This table records the Poisson's ratio, mean nearest-neighbour distance and longitudinal speed of sound calculated for 9 crystals of three elements. UPET was used with PET-MAD-S 1.6 throughout. No calculation was needed for the mean atomic mass, which followed from the formula.

```json
[
  {"crystal": "La3CdHg2", "structure": "P-3m1", "Poisson's ratio": 0.41, "mean nearest-neighbour distance (Å)": 3.3284, "longitudinal speed of sound (km/s)": 2.72, "mean atomic mass (u)": 155.1},
  {"crystal": "Ti2SiGe", "structure": "C2/m", "Poisson's ratio": 0.35, "mean nearest-neighbour distance (Å)": 2.6011, "longitudinal speed of sound (km/s)": 5.75, "mean atomic mass (u)": 49.1},
  {"crystal": "AgSbS2", "structure": "Pnma", "Poisson's ratio": 0.36, "mean nearest-neighbour distance (Å)": 2.4963, "longitudinal speed of sound (km/s)": 3.07, "mean atomic mass (u)": 73.4},
  {"crystal": "PtMoS4", "structure": "Imma", "Poisson's ratio": 0.30, "mean nearest-neighbour distance (Å)": 2.4071, "longitudinal speed of sound (km/s)": 3.92, "mean atomic mass (u)": 69.9},
  {"crystal": "Zn2InN", "structure": "Cmcm", "Poisson's ratio": 0.37, "mean nearest-neighbour distance (Å)": 2.2379, "longitudinal speed of sound (km/s)": 3.91, "mean atomic mass (u)": 64.9},
  {"crystal": "HfMo2N3", "structure": "P-6m2", "Poisson's ratio": 0.26, "mean nearest-neighbour distance (Å)": 2.2074, "longitudinal speed of sound (km/s)": 6.91, "mean atomic mass (u)": 68.7},
  {"crystal": "Ga2AsN", "structure": "P-4m2", "Poisson's ratio": 0.28, "mean nearest-neighbour distance (Å)": 2.1376, "longitudinal speed of sound (km/s)": 5.62, "mean atomic mass (u)": 57.1},
  {"crystal": "Al2PN", "structure": "R3m", "Poisson's ratio": 0.27, "mean nearest-neighbour distance (Å)": 2.0229, "longitudinal speed of sound (km/s)": 8.76, "mean atomic mass (u)": 24.7},
  {"crystal": "TiSnO3", "structure": "P2_1/m", "Poisson's ratio": 0.21, "mean nearest-neighbour distance (Å)": 1.8876, "longitudinal speed of sound (km/s)": 3.72, "mean atomic mass (u)": 42.9}
]
```

The Poisson's ratio ranged from 0.21 for TiSnO3 to 0.41 for La3CdHg2. Where the mean nearest-neighbour distance was larger, the Poisson's ratio was usually higher too. Ti2SiGe and Zn2InN went against this. With a mean nearest-neighbour distance of 2.6011 Å, Ti2SiGe exceeded Zn2InN, at 2.2379 Å, yet the Poisson's ratio of Ti2SiGe was 0.35 and thus lower than the 0.37 of Zn2InN. The mean nearest-neighbour distance of Zn2InN, 2.2379 Å, was close to that of HfMo2N3, 2.2074 Å. Their Poisson's ratios differed clearly, however: 0.37 against 0.26.